# The change in volume per atom and distance to the site's neighbours of point defects in crystals that contain indium

We calculated the change in volume per atom and distance to the site's neighbours of 11 point defects in crystals that contain indium. The calculations used PBEsol and were run in Quantum ESPRESSO.

| crystal | crystal structure | defect | change in volume (%) | mean distance to neighbours (Å) |
|---|---|---|---|---|
| GaIn4As3P2 | R3m | 16.7% Te | 3.4 | 2.8745 |
| AlGa2In2N5 | Imm2 | 10% C | 1.3 | 2.0637 |
| YSc2InN4 | R3m | 12.5% Mg, −2.4% biaxial strain in the (0001) plane | -0.1 | 2.2661 |
| InAgO2 | R-3m | Pb-doped, cell of 28 atoms | 2.1 | 2.3256 |
| AlIn4P5 | R3m | 20% Ge | 3.1 | 2.5778 |
| GaIn2P3 | P3m1 | Ge-doped, +0.5% biaxial strain in the (0001) plane, cell of 24 atoms | -0.9 | 2.3997 |
| ZnIn2S4 | I-4 | 25% Sn | 2.6 | 2.5732 |
| AlGaIn2O6 | P-6m2 | Cd-doped, cell of 30 atoms | 0.6 | 2.2607 |
| In5AsP4 | R3m | 25% S | 3.0 | 2.6112 |
| Sc3In2N5 | C2/m | 6.67% C | 0.8 | 2.2708 |
| ScGa2InN4 | Pm | C-doped, cell of 32 atoms | 0.8 | 2.1090 |

The distance to the site's neighbours is largest for GaIn4As3P2 with 16.7% Te (2.8745 Å) and smallest for AlGa2In2N5 with 10% C (2.0637 Å). As a tendency, the distance to the site's neighbours is larger in crystals whose change in volume per atom is larger.

An exception to the trend: AlGa2In2N5 with 10% C has a larger change in volume per atom than Ge-doped GaIn2P3 (1.3 % against -0.9 %), but a smaller distance to the site's neighbours (2.0637 Å against 2.3997 Å). Of the crystals in the table, 4 contain phosphorus. They average 2.6158 Å in distance to the site's neighbours. The remaining crystals average 2.2670 Å.